# Degree of spin polarisation near the Fermi level, net spin moment per atom and density of states near the Fermi level for a set of crystals that contain ruthenium

Given: the degree of spin polarisation near the Fermi level, net spin moment per atom and density of states near the Fermi level of 8 crystals that contain ruthenium, as calculated with r2SCAN+rVV10 in the unnamed plane-wave code. A separate method, PBE, was used to relax the structures first.

```
crystal            degree of spin polarisation (%)  net moment per atom (μB)  DOS within 0.2 eV of the Fermi level (states/eV per atom)
SrCaRu2O6 (I-42m)                             96.2                     0.401                                                        0.3
SrRu2PbO6 (I-42m)                             78.9                     0.402                                                        0.3
BaSrRu2O6 (I-42m)                             76.2                     0.408                                                        0.3
Co3RuSi4 (R3)                                 50.2                     0.161                                                        0.4
Ru4SiGe (P-6m2)                               47.7                     0.429                                                        0.9
Ni3Ru (R-3m)                                  32.9                     0.634                                                        1.4
Fe3RuN (C2)                                   29.1                     1.595                                                        0.7
Mn3RuN (C2)                                   12.4                     1.384                                                        0.8
```

Where the degree of spin polarisation near the Fermi level is higher, the net spin moment per atom tends to be smaller. An exception: SrRu2PbO6 has a higher degree of spin polarisation near the Fermi level than Co3RuSi4 (78.9 % against 50.2 %), and still its net spin moment per atom of 0.402 μB is larger than that of Co3RuSi4, 0.161 μB. The largest net spin moment per atom belongs to Fe3RuN, at 1.595 μB, and the smallest net spin moment per atom to Co3RuSi4, at 0.161 μB.